### Calculated values of formation energy, Fermi velocity and lattice parameter a across crystals with the Heusler structure

For 10 crystals with the Heusler structure, the formation energy, Fermi velocity and lattice parameter a were calculated with LAK using VASP, and the results are collected in the table below.

```
crystal	formation energy (eV/atom)	mean Fermi velocity (×10⁵ m/s)	a (Å)
NbCo2Ag	0.4849	2.74	6.1039
NbAlW2	0.1485	4.31	6.4232
Ni2AgSn	0.1246	6.26	6.2631
Ti2CuMo	-0.0862	3.49	6.2984
NbCo2Ir	-0.1961	3.41	6.1152
Ti2NiMo	-0.2363	3.35	6.2256
NbCo2Pt	-0.2451	3.94	6.1587
Ti2AlMo	-0.3756	3.32	6.4124
Ti2RuMo	-0.3930	4.49	6.3046
NbAlCo2	-0.4216	4.48	6.0238
```

The Fermi velocity does not appear to follow the formation energy in any consistent way here. At 0.4849 eV/atom, the formation energy of NbCo2Ag is the highest in the set. At the other end, NbAlCo2 has a formation energy of -0.4216 eV/atom. The mean formation energy is -0.2728 eV/atom among the 4 crystals that contain molybdenum and -0.0175 eV/atom among the rest.